### Crystals of space group Cm, volume per atom and density from calculation

For 12 crystals of space group Cm, volume per atom and density were computed at the PBE level using VASP and are summarized in the table. The mean atomic mass is not a calculated quantity. It follows directly from the chemical formula.

```
crystal       volume per atom (Å³)  mean atomic mass (u)  density (g/cm³)
Ni3Cu2Sn2                    15.45                 77.23             8.30
Zn3CdHg2Se6                  26.90                 98.63             6.09
ZnCdSn3Se5                   26.14                 92.88             5.90
MgCd4Se2S3                   21.45                 72.81             5.64
Cd4TeSe3                     31.37                101.77             5.39
Zn2CdSe3                     25.57                 80.01             5.20
AlGaIn2SbAs3                 28.18                 84.11             4.96
AlGaO3                       10.32                 28.94             4.66
Si3Ge3SnC                    20.06                 54.11             4.48
Al3InB2As6                   20.98                 55.58             4.40
Sr2Sn2As3Cl3                 29.35                 74.38             4.21
Si7Sn2C3                     15.99                 39.17             4.07
```

Cd4TeSe3 has the largest volume per atom in the table (31.37 Å³), and AlGaO3 has the smallest volume per atom (10.32 Å³). In most cases the mean atomic mass is higher where the volume per atom is larger. Al3InB2As6 deviates from this trend: its volume per atom (20.98 Å³) exceeds that of Ni3Cu2Sn2 (15.45 Å³), yet its mean atomic mass (55.58 u) is lower than that of Ni3Cu2Sn2 (77.23 u). Whether each of these crystals can be made is not addressed by calculations of this kind, and some exist only in computation.